Lattice parameter a and density of selected crystals of space group Pn-3m that contain antimony

Calculation setup: PBEsol, code VASP 6.6.1. The table gives lattice parameter a and density for 6 crystals of space group Pn-3m that contain antimony. The mean atomic mass is not a calculated result. It follows directly from the formula.

```
crystal	a (Å)	mean atomic mass (u)	density (g/cm³)
Cu3Sb2	5.90	86.83	7.037
Zn3Sb2	6.25	87.93	5.992
Mg3Sb2	6.61	63.29	3.639
Cd3Sb2	6.71	116.15	6.398
Hg3Sb2	6.76	169.06	9.104
Sn3Sb2	7.06	119.93	5.665
```

Sorting by mean atomic mass roughly sorts by lattice parameter a as well, with a higher mean atomic mass usually meaning a larger lattice parameter a. Cu3Sb2 and Mg3Sb2 do not fit the tendency. The mean atomic mass of Cu3Sb2 is higher (86.83 u against 63.29 u), while its lattice parameter a is smaller (5.90 Å against 6.61 Å).